# Surface energy and mean nearest-neighbour distance of films with (0001) faces

The table lists surface energy and mean nearest-neighbour distance for 8 films with (0001) faces, calculated with PBEsol in Quantum ESPRESSO.

```
crystal      crystal structure    film  surface energy (J/m²)  mean nearest-neighbour distance (Å)
W2Mo5(0001)               R-3m  19.0 Å                  3.425                                 2.64
TaGe2(0001)             P6_222   9.0 Å                  2.053                                 2.60
AlP(0001)                 R-3m  13.2 Å                  1.525                                 2.33
Ga2O3(0001)               R-3c  11.2 Å                  1.109                                 1.89
CdAg3(0001)           P6_3/mmc   7.1 Å                  0.917                                 2.89
WPb2(0001)              P6_222  12.6 Å                  0.573                                 2.86
Te(0001)                P3_121   6.0 Å                  0.224                                 3.03
Rb3Sb(0001)           P6_3/mmc   5.6 Å                  0.175                                 3.71
```

Surface energy is highest for W2Mo5(0001) (3.425 J/m²) and lowest for Rb3Sb(0001) (0.175 J/m²). A higher surface energy generally goes with a smaller mean nearest-neighbour distance here, though not in every case. W2Mo5(0001) and Ga2O3(0001) go against this: W2Mo5(0001) has the higher surface energy (3.425 J/m² against 1.109 J/m²) but the larger mean nearest-neighbour distance (2.64 Å against 1.89 Å).